Calculated density, formation energy and Fermi velocity, crystals that contain copper

Below are 10 crystals that contain copper with their density, formation energy and Fermi velocity. All values are calculated: PBEsol, run in VASP.

| crystal | structure | density (g/cm³) | formation energy (eV/atom) | mean Fermi velocity (×10⁵ m/s) |
|---|---|---|---|---|
| CuScO2 | P-6m2 | 4.8 | −2.100 | 2.144 |
| AlCu2Rh | P4/mmm | 8.6 | −0.440 | 6.433 |
| AlCu3 | P-6m2 | 7.4 | −0.053 | 8.619 |
| CuAsSe2 | P-4m2 | 5.5 | 0.005 | 3.983 |
| InCu2 | I4/mmm | 9.2 | 0.030 | 11.800 |
| AlCuSn | I4mm | 6.6 | 0.062 | 11.646 |
| TiCu2W | P4/mmm | 10.9 | 0.160 | 3.351 |
| NiCuIrRu | F-43m | 13.7 | 0.304 | 1.967 |
| CoCuAg2 | Pmm2 | 10.1 | 0.331 | 2.707 |
| CuRu2 | P4/mmm | 9.9 | 1.142 | 3.911 |

Crystals with a higher formation energy mostly have a higher density too. Compare CuAsSe2 and AlCu2Rh. The formation energy of CuAsSe2 is higher (0.005 eV/atom against −0.440 eV/atom), but its density, 5.5 g/cm³, is lower than that of AlCu2Rh, 8.6 g/cm³. Of all entries, CuRu2 has the highest formation energy (1.142 eV/atom) and CuScO2 the lowest (−2.100 eV/atom).